Effective electron mass and minimum direct gap for a set of crystals that contain silicon

Calculations with AM05 in VASP were carried out for 10 crystals that contain silicon, and the resulting effective electron mass and minimum direct gap are tabulated below. The crystal structures had been relaxed with r2SCAN before these calculations were made.

```
crystal             electron mass (mₑ)  minimum direct gap (eV)
Ag2SiTe3 (Cmc2_1)                 0.08                     0.54
BeAl2SiN4 (I-42m)                 0.37                     3.30
BeAl2SiAs4 (I-42m)                0.34                     1.13
Hf2SiSnO8 (I-4m2)                 0.55                     3.57
Si3Ge3N8 (C2)                     0.39                     3.15
Si8Ge7C (C2)                      0.28                     0.37
SiGeO4 (P-42_1m)                  0.36                     3.17
ZrSi2GeO8 (C2/m)                  0.94                     2.95
SiC (R3m)                         0.35                     3.14
La2CdSiO6 (R-3)                   0.65                     4.09
```

Of the crystals listed, ZrSi2GeO8 has the largest effective electron mass (0.94 mₑ), while Ag2SiTe3 has the smallest effective electron mass (0.08 mₑ). As a rule, though not without exceptions, the effective electron mass is larger for those crystals whose minimum direct gap is larger. If BeAl2SiN4 is compared with ZrSi2GeO8, the tendency is seen to be reversed. The minimum direct gap of BeAl2SiN4 (3.30 eV) is larger than that of ZrSi2GeO8 (2.95 eV), whereas its effective electron mass (0.37 mₑ) is smaller than that of ZrSi2GeO8 (0.94 mₑ).